# Surface energy and minimum direct gap for a set of films with (100) faces that contain oxygen

Below are calculated values of the surface energy and minimum direct gap for 11 films with (100) faces that contain oxygen. The method is PBEsol, and the program is VASP.

| crystal | crystal structure | film | surface energy (J/m²) | minimum direct gap (eV) |
|---|---|---|---|---|
| LaBiSe2O(100) | P4/nmm | 4.1 Å | 0.409 | 1.0 |
| RbNaLi2O2(100) | Pmn2_1 | 5.2 Å | 0.418 | 1.4 |
| HfTiO4(100) | Pmn2_1 | 3.9 Å | 0.500 | 4.3 |
| ScGaO3(100) | C2/m | 18.8 Å | 0.610 | 3.5 |
| TiO2(100) | rutile | 4.6 Å | 0.772 | 3.3 |
| ZrTiO4(100) | Pmma | 5.8 Å | 0.841 | 2.6 |
| KLaTi2O6(100) | I-42m | 8.2 Å | 0.997 | 2.3 |
| Ta2ZnO6(100) | P4_2/mnm | 9.5 Å | 1.003 | 3.3 |
| MgZn2O3(100) | Cmc2_1 | 14.6 Å | 1.089 | 1.7 |
| ZrO2(100) | P4_2/nmc | 10.8 Å | 1.180 | 3.4 |
| Sr2HfTiO6(100) | I4/m | 8.4 Å | 1.222 | 3.0 |

In this table, the minimum direct gap and the surface energy show no clear relation. The surface energy of Sr2HfTiO6(100) is 1.222 J/m², the highest in the table. The surface energy of LaBiSe2O(100) is 0.409 J/m², the lowest.